We report here the effective hole mass, band gap and effective electron mass of 16 crystals of three elements, as calculated at the PBEsol+D3(BJ) level in GPAW. The geometries were taken from earlier relaxations performed with PBEsol. The column for mean atomic mass requires no calculation, since it is fixed by the formula of each crystal.

| crystal | structure | mean atomic mass (u) | hole mass (mₑ) | band gap (eV) | electron mass (mₑ) |
|---|---|---|---|---|---|
| CdSiAs2 | I-42d | 73 | 0.1 | 0.6 | 0.05 |
| Al2InSb3 | P3m1 | 89 | 0.1 | 0.7 | 0.05 |
| Zn4CdSe5 | R3m | 77 | 0.3 | 0.8 | 0.08 |
| Cd3SeS2 | I-4m2 | 80 | 0.2 | 0.8 | 0.09 |
| MgZn4Se5 | R3m | 68 | 0.3 | 1.4 | 0.11 |
| MgZnSe2 | R3m | 62 | 0.3 | 1.5 | 0.12 |
| KInSe2 | R-3m | 78 | 0.5 | 1.1 | 0.14 |
| Zn3SeS2 | I-4m2 | 57 | 0.3 | 1.7 | 0.14 |
| GeSn3Se8 | C2 | 88 | 0.4 | 1.1 | 0.17 |
| MgZn2S3 | P3m1 | 42 | 0.4 | 2.2 | 0.18 |
| B4SbP3 | P-43m | 32 | 0.3 | 0.8 | 0.29 |
| B4Sb3P | P-43m | 55 | 0.4 | 0.8 | 0.32 |
| AgHS | Pmc2_1 | 47 | 0.6 | 1.0 | 0.33 |
| LiHS | Pmc2_1 | 13 | 0.9 | 3.3 | 0.47 |
| SrCaH4 | Pmn2_1 | 22 | 2.4 | 2.7 | 0.89 |
| BaCaH4 | Pmn2_1 | 30 | 1.1 | 2.1 | 1.14 |

The mean effective electron mass is 0.71 mₑ for the 4 crystals that contain hydrogen and 0.14 mₑ for those that do not. Crystals with a larger effective electron mass generally have a larger effective hole mass as well. The comparison of B4SbP3 with KInSe2 runs counter to this trend. Although B4SbP3 has the larger effective electron mass of the two (0.29 mₑ against 0.14 mₑ), its effective hole mass is smaller (0.3 mₑ against 0.5 mₑ).

The band gaps obtained with PBEsol+D3(BJ) generally underestimate those found by experiment.